### Calculated effective electron mass, mean nearest-neighbour distance and band gap of crystals that contain yttrium

For 11 crystals that contain yttrium we calculated the effective electron mass, mean nearest-neighbour distance and band gap with revPBE, using SIESTA, and collected the results in the table below.

```
crystal,electron mass (mₑ),mean nearest-neighbour distance (Å),band gap (eV)
LaYAl2O6 (R32),1.31,2.015,4.475
LuYTa2O8 (P2),2.18,1.991,4.098
YZnSiN3 (Cc),0.68,1.887,2.382
YZn2InSi2N6 (P1),0.26,1.882,1.795
YAlN2 (P3m1),0.24,2.003,1.729
YHSe (P-6m2),0.27,2.488,1.672
YGaN2 (R-3m),0.17,2.296,1.532
YScN2 (P3m1),0.75,2.196,1.521
YGaN2 (P3m1),0.13,2.066,0.814
YScGaN3 (I4mm),0.16,2.169,0.548
YScAlN3 (I4mm),0.24,2.080,0.486
```

LaYAl2O6 has the largest band gap in the table, at 4.475 eV. The smallest band gap belongs to YScAlN3, at 0.486 eV. Across the table, a larger effective electron mass tends to go with a larger band gap. YScN2 and YZn2InSi2N6 go against this tendency. YScN2 has the larger effective electron mass of the two (0.75 mₑ against 0.26 mₑ), yet its band gap (1.521 eV) is smaller than that of YZn2InSi2N6 (1.795 eV).

Keep in mind that revPBE usually gives band gaps below the measured ones.